Distance to the site's neighbours and gap between filled and empty levels for point defects in crystals that contain oxygen

Calculated values of distance to the site's neighbours and gap between filled and empty levels for 8 point defects in crystals that contain oxygen follow. Method: PBE. Program: VASP.

\begin{tabular}{lrrrr}
\hline
crystal & crystal structure & defect & mean distance to neighbours (Å) & gap between filled and empty levels (eV) \\
\hline
RbLaO2 & R-3m & P-doped, cell of 28 atoms & 2.973 & 0.142 \\
AlGa2InO6 & R3 & Hg-doped, cell of 40 atoms & 2.291 & 0.000 \\
GeSn3O8 & Immm & Sb-doped, cell of 24 atoms & 2.057 & 0.000 \\
LaYTa2O8 & P2 & W-doped, cell of 24 atoms & 2.026 & 0.426 \\
MgZn2CdO4 & Pm & Li-doped, cell of 32 atoms & 2.002 & 0.000 \\
Ti3NiO6 & R3 & 16.7\% N & 1.954 & 0.050 \\
Hf2TiVO8 & Pm & Nb-doped, cell of 24 atoms & 1.946 & 0.000 \\
TiO2 & Pnma & V-doped, cell of 24 atoms & 1.874 & 0.545 \\
\hline
\end{tabular}

The gap between filled and empty levels shows no clear dependence on the distance to the site's neighbours in these data. Sb-doped GeSn3O8 and W-doped LaYTa2O8 are close in distance to the site's neighbours, at 2.057 Å and 2.026 Å, yet far apart in gap between filled and empty levels, at 0.000 eV and 0.426 eV.